### The band gap, volume per atom and density of crystals of two elements

None of the numbers in this table were measured. They are the band gap, volume per atom and density of 10 crystals of two elements, computed with PBEsol+D3(BJ) in the unnamed code. Unlike the other columns, the mean atomic mass requires no calculation of the crystal. The formula alone fixes it.

| crystal | structure | band gap (eV) | mean atomic mass (u) | volume per atom (Å³) | density (g/cm³) |
|---|---|---|---|---|---|
| BN | Cm | 4.00 | 12.4 | 8.6 | 2.39 |
| SiC | zinc blende | 1.23 | 20.0 | 10.2 | 3.28 |
| AlN | rock salt | 4.75 | 20.5 | 8.1 | 4.20 |
| GaP | zinc blende | 1.44 | 50.3 | 19.6 | 4.27 |
| CeO2 | fluorite | 2.04 | 57.4 | 12.9 | 7.39 |
| InAs | zinc blende | 0.00 | 94.9 | 27.3 | 5.76 |
| In3Sb | Cu3Au type | 0.00 | 116.6 | 25.0 | 7.75 |
| In3Sb | P4/mmm | 0.00 | 116.6 | 25.0 | 7.75 |
| In2Sb | P6_3/mmc | 0.00 | 117.1 | 24.9 | 7.82 |
| InSb3 | Fm-3m | 0.00 | 120.0 | 24.6 | 8.12 |

Crystals with a larger band gap tend to have a smaller volume per atom. The tendency does not hold everywhere. Compared with SiC, GaP has a larger band gap (1.44 eV against 1.23 eV) but a larger volume per atom (19.6 Å³ against 10.2 Å³). The 5 crystals that contain indium have a mean band gap of 0.00 eV, while the rest average 2.69 eV. Band gaps from PBEsol+D3(BJ) generally fall short of the measured ones.